Calculated elastic constant C44, elastic constant C33 and bulk modulus of crystals of two elements

All values in the table are calculated. They cover the elastic constant C44, elastic constant C33 and bulk modulus of 6 crystals of two elements and come from PET-OMAD-S runs in UPET.

```
crystal           C44 (GPa)  C33 (GPa)  bulk modulus (GPa)
BaSe3 (P-42_1m)          27      49.93                  35
Bi4Sb (I4/mmm)           20      64.59                  59
Ta5P6 (P6_3/mcm)        106     149.60                 106
WO3 (P4/nmm)             58     213.81                 173
AuPt (R-3m)              19     263.61                 218
Ni2B (I4/mcm)            89     386.43                 265
```

The highest bulk modulus belongs to Ni2B (265 GPa), the lowest bulk modulus to BaSe3 (35 GPa). The order by elastic constant C33 matches the order by bulk modulus without exception.